Computed surface energy and mean nearest-neighbour distance of films that contain selenium

Below are surface energy and mean nearest-neighbour distance for 6 films that contain selenium. Every value comes from PET-OMAD-S calculations done in UPET.

| crystal | crystal structure | film | surface energy (J/m²) | mean nearest-neighbour distance (Å) |
|---|---|---|---|---|
| Mg2SeS(11-20) | P3m1 | 10.4 Å | 0.49 | 2.4383 |
| SnPbSeS(11-20) | P3m1 | 6.2 Å | 0.44 | 2.6141 |
| ZnCdTeSe(11-20) | R3m | 8.6 Å | 0.31 | 2.5023 |
| Cd2Hg2Te3Se(11-20) | R3m | 6.9 Å | 0.22 | 2.7079 |
| LiAsSe2(010) | Cc | 10.8 Å | 0.16 | 2.4541 |
| GaAuTeSe(11-20) | R3m | 6.4 Å | 0.15 | 2.4630 |

Range of mean nearest-neighbour distance: from 2.4383 Å for Mg2SeS(11-20) up to 2.7079 Å for Cd2Hg2Te3Se(11-20). Across these crystals, surface energy and mean nearest-neighbour distance do not follow each other in any evident way.